The table below lists the Poisson's ratio, Young's modulus, elastic constant C11 and formation energy of 6 crystals that contain lithium, all calculated with optB88-vdW in CP2K 2026.2.

| crystal | Poisson's ratio | Young's modulus (GPa) | C11 (GPa) | formation energy (eV/atom) |
|---|---|---|---|---|
| LiAgCl2 (R3m) | 0.424 | 11 | 27.6 | -1.332 |
| LiInSe2 (P-4m2) | 0.316 | 39 | 67.6 | -0.897 |
| LiAu2 (CdI2 type) | 0.389 | 63 | 160.8 | -0.355 |
| LiTaTe2 (P6_3/mmc) | 0.241 | 87 | 114.7 | -0.567 |
| LiAlS2 (R-3m) | 0.198 | 116 | 166.2 | -1.491 |
| LiTaSe2 (P6_3/mmc) | 0.220 | 123 | 159.0 | -1.046 |

The Poisson's ratio is highest for LiAgCl2, at 0.424, and lowest for LiAlS2, at 0.198. The Young's modulus and the Poisson's ratio broadly run against each other here: where the first is higher, the second is usually lower. The trend breaks for LiAu2 relative to LiInSe2, where a higher Young's modulus (63 GPa rather than 39 GPa) comes with a Poisson's ratio that is higher, namely 0.389 rather than 0.316.